Each of the 11 crystals that contain vanadium in the table was calculated with PBEsol in the unnamed plane-wave code, and the rows give the resulting density of states near the Fermi level and basal-plane phonon-limited resistivity at 300 K.

```
crystal           DOS within 0.2 eV of the Fermi level (states/eV per atom)  basal-plane phonon-limited resistivity at 300 K (μΩ cm)
VN (P-62m)                                                             0.28                                                    16.60
V3MoN4 (P-6m2)                                                         0.32                                                    10.87
TaNbVC2 (R3m)                                                          0.39                                                    17.65
VW2 (I4/mmm)                                                           0.43                                                     3.82
Ta3VN2 (P3m1)                                                          0.44                                                    18.23
VMo3N4 (P-6m2)                                                         0.47                                                    24.10
NbVBC (R3m)                                                            0.47                                                    36.55
V2C (CdI2 type)                                                        0.53                                                    28.96
VWC2 (P-3m1)                                                           0.63                                                    28.60
V2GeC (P6_3/mmc)                                                       0.66                                                    20.44
ZrVC (R3m)                                                             0.82                                                    30.46
```

Crystals with a higher basal-plane phonon-limited resistivity at 300 K tend to have a higher density of states near the Fermi level as well. Compare NbVBC with V2GeC: although NbVBC has the higher basal-plane phonon-limited resistivity at 300 K, 36.55 μΩ cm as opposed to 20.44 μΩ cm, its density of states near the Fermi level (0.47 states/eV per atom) is lower than that of V2GeC (0.66 states/eV per atom). The tendency is broken by VN and VW2 as well. Here the higher basal-plane phonon-limited resistivity at 300 K belongs to VN, 16.60 μΩ cm as opposed to 3.82 μΩ cm, whereas the density of states near the Fermi level is lower for VN (0.28 states/eV per atom) than for VW2 (0.43 states/eV per atom). Averaged over the 6 crystals that contain carbon, the density of states near the Fermi level is 0.58 states/eV per atom, and over the remaining ones it is 0.39 states/eV per atom.